### Mean nearest-neighbour distance, layer spacing and energy above the bulk of sheets that contain tin

For each of 12 sheets that contain tin, the mean nearest-neighbour distance, layer spacing and energy above the bulk were calculated with PET-MAD-S 1.6+D3(BJ) in UPET and entered in the table below.

\begin{tabular}{lrrrr}
\hline
crystal & form & mean nearest-neighbour distance (Å) & layer spacing (Å) & energy above the bulk (J/m²) \\
\hline
SnPb3I8 & 2 layers & 3.2183 & 7.049 & 0.18 \\
SnSeS & 2 layers & 2.6225 & 6.099 & 0.31 \\
SnS2 & 2 layers & 2.5712 & 5.955 & 0.31 \\
SnSe2 & 4 layers & 2.7117 & 6.176 & 0.31 \\
GeSn2Se4S2 & 2 layers & 2.5705 & 6.058 & 0.34 \\
Ge2SnSe3S3 & 2 layers & 2.4972 & 6.018 & 0.34 \\
PtSnSe2S2 & 3 layers & 2.4798 & 5.852 & 0.35 \\
TiSn2S6 & 2 layers & 2.4976 & 5.857 & 0.36 \\
GeSnSe2S2 & 3 layers & 2.5181 & 5.994 & 0.37 \\
Pt2SnS6 & 2 layers & 2.4108 & 5.457 & 0.38 \\
PtSnS4 & 3 layers & 2.4250 & 5.497 & 0.40 \\
SnPbO2 & 4 layers & 2.2521 & 5.063 & 0.41 \\
\hline
\end{tabular}

The largest mean nearest-neighbour distance belongs to SnPb3I8 (3.2183 Å) and the smallest to SnPbO2 (2.2521 Å). The layer spacing and the mean nearest-neighbour distance broadly go together: crystals whose layer spacing is larger mostly have a larger mean nearest-neighbour distance. The tendency fails for Ge2SnSe3S3 relative to SnS2: the layer spacing is larger for Ge2SnSe3S3 (6.018 Å, as against 5.955 Å), whereas the mean nearest-neighbour distance is smaller (2.4972 Å, as against 2.5712 Å).